Overview of volume per atom and density in crystals of space group I4mm

The values below are volume per atom and density of 14 crystals of space group I4mm, computed with SevenNet-0 as implemented in SevenNet. The column for mean atomic mass is derived from the formula alone.

\begin{tabular}{lrrr}
\hline
crystal & volume per atom (Å³) & mean atomic mass (u) & density (g/cm³) \\
\hline
TaNbS5 & 34.32 & 62.0 & 3.00 \\
KNaNiF4 & 14.69 & 28.1 & 3.18 \\
TaNbSe5 & 40.73 & 95.5 & 3.89 \\
Cs2HgPdICl5 & 34.96 & 87.7 & 4.17 \\
TaNbO5 & 19.48 & 50.6 & 4.31 \\
NaNiAgF4 & 13.86 & 37.9 & 4.55 \\
Sr2Mn2ZnAs3 & 21.63 & 71.9 & 5.52 \\
AlGaInSb3 & 27.77 & 96.1 & 5.75 \\
LaRhSi3 & 18.22 & 65.2 & 5.94 \\
BaTi2PbO6 & 14.46 & 53.6 & 6.16 \\
CeGaNi2As & 16.84 & 80.4 & 7.93 \\
CoNiCu & 11.34 & 60.4 & 8.84 \\
TiTaNbC3 & 10.99 & 59.6 & 9.01 \\
Ni3IrSi2Ge2 & 13.11 & 71.2 & 9.02 \\
\hline
\end{tabular}

The density ranges from 3.00 g/cm³ for TaNbS5 to 9.02 g/cm³ for Ni3IrSi2Ge2. Where the density is higher, the volume per atom is usually smaller. The tendency does not hold for AlGaInSb3 and KNaNiF4. With 5.75 g/cm³ against 3.18 g/cm³, AlGaInSb3 leads in density, while its volume per atom of 27.77 Å³ is larger than the 14.69 Å³ of KNaNiF4. AlGaInSb3 has heavier atoms on average than KNaNiF4, with 96.1 u against 28.1 u. That is why it is denser despite its larger volume per atom, since density is mean atomic mass over volume per atom.